The ionisation energy and electron affinity given below were computed for 16 films that contain indium at the HSE06 level, with VASP 6.6.1 used for all runs. All structures were relaxed with PBE before these calculations were carried out.

```
crystal            crystal structure                    film  ionisation energy (eV)  electron affinity (eV)
GaIn2Sb3(010)                   Imm2                  20.7 Å                    4.80                     4.1
In3AsP2(100)                   I-4m2                   4.3 Å                    5.65                     3.3
YSc3Al2In3N9(010)                  –  7 Å, Al at the surface                    5.27                     3.5
AlGaInAs3(100)                  Imm2                   8.3 Å                    5.42                     3.7
LiInTe2(110)                   I-42d                   4.6 Å                    6.09                     3.6
GaInSbAs(11-20)                 P3m1                   6.6 Å                    5.43                     4.1
In2SbP(110)                        –  8 Å, Sb at the surface                    4.67                     3.4
Ga2InSbAs2(11-20)               P3m1                   6.4 Å                    5.22                     4.3
In2AsP(11-20)                    R3m                   4.3 Å                    5.66                     3.3
In2SbAs(11-20)                  P3m1                   9.0 Å                    5.26                     3.9
AlInAsP(11-20)                   R3m                   6.2 Å                    5.69                     4.6
InAgSe2(110)                   I-42d                   6.6 Å                    6.28                     4.1
Al4InAs2P3(010)                   Cm                   6.0 Å                    5.88                     4.7
GaIn2Sb2As(010)                 Imm2                  20.2 Å                    4.89                     4.5
Na2InCuP2(001)                 P-4m2                   7.1 Å                    2.52                     1.7
AlIn2SbAs2(11-20)               P3m1                   6.6 Å                    5.41                     4.4
```

The values of ionisation energy show no clear dependence on electron affinity here.